## Crystals of space group Pm-3m that contain oxygen: mean nearest-neighbour distance, formation energy and density

Below are mean nearest-neighbour distance, formation energy and density for 14 crystals of space group Pm-3m that contain oxygen. These are calculated values, obtained with SevenNet-l3i5 in SevenNet. Unlike the other columns, the mean atomic mass follows directly from the formula.

```
crystal,mean nearest-neighbour distance (Å),formation energy (eV/atom),mean atomic mass (u),density (g/cm³)
Ba3PbO,3.0079,-1.3961,127,6.15
Ba3SiO,2.9393,-1.1717,91,4.73
Sr3SnO,2.8059,-1.5186,80,4.74
Ca3PbO,2.6426,-1.5573,69,4.90
Ca3SnO,2.6259,-1.6303,51,3.71
CeZr3O8,2.2519,-3.3036,45,6.30
Sc3ZnO,2.3733,-1.4816,43,4.26
Mg3SnO,2.3398,-1.0709,42,4.27
Zn3CuO4,2.1551,-1.0729,40,6.71
ZnCu3O4,2.1283,-0.6411,40,6.89
MgZn3O4,2.1605,-1.6487,36,5.85
TiO,2.0438,-2.4462,32,4.66
Mg3CdO4,2.2238,-2.1545,31,4.71
Mg3ZnO4,2.1393,-2.3545,25,4.29
```

A higher mean atomic mass tends to go with a larger mean nearest-neighbour distance. This is a tendency, not a strict rule. An exception: ZnCu3O4 has a higher mean atomic mass than Mg3CdO4 (40 u against 31 u), yet its mean nearest-neighbour distance of 2.1283 Å is smaller than the 2.2238 Å of Mg3CdO4.